This table reports calculated maximum atomic spin moment, mean nearest-neighbour distance and degree of spin polarisation near the Fermi level for 9 crystals that contain iron. The calculations were made with PBEsol in the unnamed plane-wave code.

| crystal | structure | max. spin moment of an atom (μB) | mean nearest-neighbour distance (Å) | degree of spin polarisation (%) |
|---|---|---|---|---|
| LuFe2 | cubic Laves | 1.62 | 2.619 | 20.95 |
| AlGaFe3 | R-3m | 1.86 | 2.474 | 33.61 |
| Mn2Fe3 | C2/m | 2.07 | 2.390 | 50.32 |
| Fe2Ir7 | P-31m | 2.17 | 2.617 | 5.90 |
| Fe2Ge | P6_3/mmc | 2.25 | 2.379 | 39.76 |
| Fe3Co3NiPd2 | P31m | 2.62 | 2.490 | 72.31 |
| Fe7Pt | Cmmm | 2.65 | 2.456 | 10.61 |
| TiFeO3 | R-3 | 3.32 | 1.920 | 100.00 |
| GaFe2BiO6 | R3 | 3.38 | 1.962 | 99.63 |

TiFeO3 has the highest degree of spin polarisation near the Fermi level in the table, at 100.00 %, while Fe2Ir7 has the lowest, at 5.90 %. Crystals with a higher degree of spin polarisation near the Fermi level mostly have a smaller mean nearest-neighbour distance. The tendency does not hold for Fe3Co3NiPd2 and Fe2Ge. The degree of spin polarisation near the Fermi level is 72.31 % for Fe3Co3NiPd2 and 39.76 % for Fe2Ge, so it is higher for Fe3Co3NiPd2, whereas the mean nearest-neighbour distance of Fe3Co3NiPd2 (2.490 Å) is larger than that of Fe2Ge (2.379 Å).